Films that contain tellurium: minimum direct gap, electron affinity and surface energy

For 10 films that contain tellurium, the minimum direct gap, electron affinity and surface energy were calculated in SIESTA 5.4.2 at the WC level and are listed in the table.

```
crystal	crystal structure	film	minimum direct gap (eV)	electron affinity (eV)	surface energy (J/m²)
Zn2TeS(11-20)	R3m	4.0 Å	2.9	2.89	0.29
SrTe(110)	rock salt	4.8 Å	2.8	1.63	0.58
ZnCdTeSe(11-20)	R3m	4.4 Å	2.3	3.23	0.33
AgInTe2(11-20)	R3m	4.7 Å	1.6	3.86	0.22
SnPbTeS(11-20)	R3m	4.3 Å	1.4	3.39	0.28
PbTe(001)	rock salt	16.1 Å	0.8	3.81	0.28
Ge4SnTe4S(11-20)	R3m	8.4 Å	0.8	4.02	0.35
ZnSnTeC(11-20)	R3m	7.6 Å	0.7	4.34	0.67
GeSnTe2(110)	P4/mmm	12.2 Å	0.5	3.87	0.24
CdSn2Te3(10-10)	P-3m1	3.9 Å	0.3	4.15	0.48
```

The surface energy varies without a clear pattern when the crystals are ordered by electron affinity. ZnSnTeC(11-20) has the highest surface energy, at 0.67 J/m². AgInTe2(11-20) has the lowest, at 0.22 J/m².